For 6 crystals that contain strontium, net spin moment per atom and Debye temperature were calculated with r2SCAN, using VASP. The table gives the results.

```
crystal           structure  net moment per atom (μB)  elastic Debye temperature (K)
SrNi2O6               P-31m                      0.22                          421.6
Sr2YFeO6              Fm-3m                      0.30                          517.6
Sr2FeRuO6             Fm-3m                      0.80                          576.1
SrFeO3     cubic perovskite                      0.78                          633.2
Sr2LuFeO6             Fm-3m                      0.30                          509.2
Sr2FeBiO6             Fm-3m                      0.49                          474.9
```

- The Debye temperature ranges from 421.6 K for SrNi2O6 to 633.2 K for SrFeO3.
- Sorting by Debye temperature brings out a trend. A higher Debye temperature generally means a larger net spin moment per atom.
- Against the trend, Sr2YFeO6 has a higher Debye temperature than Sr2FeBiO6, 517.6 K against 474.9 K, and a net spin moment per atom that is smaller, 0.30 μB against 0.49 μB.

These results say nothing about whether each crystal can be made. A few exist only on paper.